### Comparing net spin moments per atom across crystals that contain titanium

Below are 16 crystals that contain titanium. Their net spin moments per atom come from calculations with PBEsol in VASP 6.6.1. The relaxation of the structures was done beforehand, with PBE. We did not calculate the mean atomic mass. It comes directly from the formula of each crystal.

| crystal | net moment per atom (μB) | mean atomic mass (u) |
|---|---|---|
| Hf2TiNbO8 (I-4m2) | 0.028 | 52.1 |
| HfTi2VSe8 (Pmmm) | 0.087 | 79.7 |
| Ti2TaCo8Ni (Pmm2) | 0.509 | 67.2 |
| TiFeO3 (R-3) | 0.800 | 30.3 |
| TiCrCo4 (F-43m) | 1.151 | 55.9 |
| TiMn2 (P6_3/mmc) | 0.027 | 52.6 |
| TiVO4 (Pc) | 0.167 | 27.1 |
| TiCrMo2N4 (P2/m) | 0.000 | 43.5 |
| YTiO3 (R3c) | 0.200 | 37.0 |
| TiTaNi4 (F-43m) | 0.004 | 77.3 |
| Ti3Co3SiGe2 (P-62c) | 0.005 | 54.9 |
| TiTaO4 (P2_1/c) | 0.147 | 48.8 |
| TiNb2CrN4 (P2/m) | 0.000 | 42.7 |
| BaTi3O6 (P4/mmm) | 0.173 | 37.7 |
| TiFeH2 (Cmmm) | 0.000 | 26.4 |
| TiFeAs (P-62m) | 0.409 | 59.5 |

We see no clear link between the mean atomic mass and the net spin moment per atom here. For mean atomic mass, TiCrCo4 and Ti3Co3SiGe2 are almost equal (55.9 u and 54.9 u). For net spin moment per atom, they are clearly apart (1.151 μB and 0.005 μB).